Below are 17 crystals of space group P3m1. The phonon-limited hole mobility at 300 K and basal-plane phonon-limited electron mobility at 300 K in the table come from PBEsol calculations run in Quantum ESPRESSO. For the mobility, the bands were fitted to HSE06 in VASP, and the electron–phonon couplings come from a GGA in Quantum ESPRESSO.

| crystal | hole mobility at 300 K (cm²/(V s)) | basal-plane phonon-limited electron mobility at 300 K (cm²/(V s)) |
|---|---|---|
| B3SbAs2 | 2770.40 | 848.48 |
| GaBSbP | 1829.46 | 177.09 |
| B3BiAs2 | 1770.83 | 581.28 |
| GaBP2 | 633.03 | 467.10 |
| SrGaGeH | 358.98 | 294.06 |
| YScAlN3 | 308.16 | 498.72 |
| GaAlP2 | 165.02 | 392.12 |
| YScGaN3 | 148.72 | 302.77 |
| Al3AsP2 | 147.65 | 500.38 |
| ZnBeSe2 | 123.74 | 113.82 |
| SiC | 116.53 | 600.95 |
| YScN2 | 113.76 | 66.17 |
| AlB2PN2 | 82.35 | 136.01 |
| AlGa2N3 | 58.61 | 1323.38 |
| MgCdSe2 | 32.71 | 406.39 |
| Al2GaN3 | 31.55 | 475.41 |
| ZnSiN2 | 28.85 | 485.24 |

The basal-plane phonon-limited electron mobility at 300 K ranges from 66.17 cm²/(V s) for YScN2 up to 1323.38 cm²/(V s) for AlGa2N3. Sorting by phonon-limited hole mobility at 300 K does not put the basal-plane phonon-limited electron mobility at 300 K in any recognizable order.